Computed values of density, mean nearest-neighbour distance and refractive index at 589 nm for crystals that contain molybdenum

I used VASP with r2SCAN to calculate the density, mean nearest-neighbour distance and refractive index at 589 nm of 14 crystals that contain molybdenum. The table collects the results.

\begin{tabular}{lrrr}
\hline
crystal & density (g/cm³) & mean nearest-neighbour distance (Å) & refractive index at 589 nm \\
\hline
Mo3P2 (P4/mbm) & 8.256 & 2.48 & 2.627 \\
MoSi2 (P6\_222) & 6.322 & 2.56 & 5.398 \\
Mo3Si4Ge2 (C2) & 7.248 & 2.57 & 4.956 \\
CaMoO3 (I4/mcm) & 5.135 & 2.08 & 0.256 \\
Nb2MoO8 (Cmm2) & 4.418 & 1.84 & 2.648 \\
W2Mo4Si3 (C2) & 8.743 & 2.42 & 4.738 \\
Al2Mo3 (P4/mbm) & 7.466 & 2.53 & 3.633 \\
MoPbO3 (cubic perovskite) & 9.120 & 2.16 & 1.227 \\
Mo2Si (P-31m) & 6.913 & 2.41 & 4.852 \\
Zr2TiMoN2 (Amm2) & 6.957 & 2.12 & 3.264 \\
SrMoO3 (I4/mcm) & 6.113 & 2.15 & 0.112 \\
BaMoO3 (cubic perovskite) & 7.085 & 2.19 & 0.137 \\
Mo3SiGe5 (C2) & 8.493 & 2.61 & 5.041 \\
Ga2Mo3 (P4/mbm) & 9.369 & 2.52 & 3.502 \\
\hline
\end{tabular}

Where the mean nearest-neighbour distance is larger, the refractive index at 589 nm tends to be higher too. The tendency does not hold for BaMoO3 and Nb2MoO8. The mean nearest-neighbour distance of BaMoO3 is larger (2.19 Å against 1.84 Å), but its refractive index at 589 nm (0.137) is lower than that of Nb2MoO8 (2.648). Averaged over the 5 crystals that contain oxygen, the refractive index at 589 nm is 0.876. For the rest it is 4.223. No crystal here has a refractive index at 589 nm above that of MoSi2 (5.398) or below that of SrMoO3 (0.112).